**Computed elastic constant C33, Debye temperature and lattice parameter a for crystals of space group P4/mmm that contain nitrogen**

Calculated with rev-vdW-DF2 in CP2K 2026.2, the elastic constant C33, Debye temperature and lattice parameter a of 6 crystals of space group P4/mmm that contain nitrogen are collected in the table below.

```
crystal  C33 (GPa)  elastic Debye temperature (K)   a (Å)
ZrNbCN      664.71                         712.89  3.2363
HfNbCN      576.35                         606.32  3.2058
HfTiN2      605.73                         632.89  3.1134
TiNbCN      643.57                         818.22  3.0939
TiNbN2      655.18                         747.52  3.0696
TiMoN2      604.20                         640.87  3.0293
```

Of all entries, ZrNbCN shows the highest elastic constant C33 and HfNbCN the lowest, with 664.71 GPa and 576.35 GPa respectively. Where the elastic constant C33 is higher, the Debye temperature is usually higher too.

Compare ZrNbCN and TiNbCN. Although the elastic constant C33 of ZrNbCN is higher (664.71 GPa against 643.57 GPa), its Debye temperature (712.89 K) is lower than the 818.22 K of TiNbCN. Down one group of the periodic table, the series TiNbCN 643.57 GPa, ZrNbCN 664.71 GPa, HfNbCN 576.35 GPa shows an elastic constant C33 that goes up at some steps and down at others.